Point defects in crystals that contain strontium: defect formation energy, outward shift of the neighbours and maximum shift of a host atom

For 10 point defects in crystals that contain strontium, the defect formation energy, outward shift of the neighbours and maximum shift of a host atom were calculated with MACE-MPA-0 using MACE 0.3.16, and the results are collected in the table below.

| crystal | crystal structure | defect | defect formation energy (eV) | mean outward shift of neighbours (Å) | max. shift of a host atom (Å) |
|---|---|---|---|---|---|
| SrCaC2O6 | Pmc2_1 | Ca vacancy, cell of 39 atoms | 8.30 | 0.278 | 0.43 |
| Ba2SrP2O8 | R-3m | Ba vacancy, cell of 25 atoms | 8.08 | 0.045 | 0.29 |
| BaSrNb2O6 | P4/mmm | O vacancy (site 2 of 2), cell of 29 atoms | 5.65 | −0.111 | 0.11 |
| Sr2CuO3 | Immm | Sr vacancy, cell of 29 atoms | 5.57 | 0.188 | 0.21 |
| Sr2BBrN2 | R-3m | N vacancy, cell of 23 atoms | 3.32 | −0.139 | 0.16 |
| SrHfSb2 | R-3m | Sb vacancy, cell of 27 atoms | 2.65 | 0.142 | 0.24 |
| SrLaCuO4 | I4mm | O vacancy (next to 1 Cu and 1 La), cell of 34 atoms | 2.16 | 0.147 | 0.26 |
| SrAl2 | cubic Laves | Sr vacancy, cell of 47 atoms | 1.85 | −0.037 | 0.21 |
| SrSn2As2 | R-3m | As vacancy, +1.6% biaxial strain in the (0001) plane, cell of 34 atoms | 1.82 | −0.049 | 0.18 |
| SrAuSi3 | I4mm | Si-on-Au antisite, cell of 25 atoms | 1.40 | −0.026 | 0.04 |

There is a general tendency for the maximum shift of a host atom to rise with the outward shift of the neighbours: a larger outward shift of the neighbours mostly goes with a larger maximum shift of a host atom. Compare the Sr vacancy in Sr2CuO3 with the Ba vacancy in Ba2SrP2O8: the Sr vacancy in Sr2CuO3 has the larger outward shift of the neighbours (0.188 Å against 0.045 Å) but the smaller maximum shift of a host atom (0.21 Å against 0.29 Å).

The defect energies are for neutral defects, with atoms exchanged with the pure elements.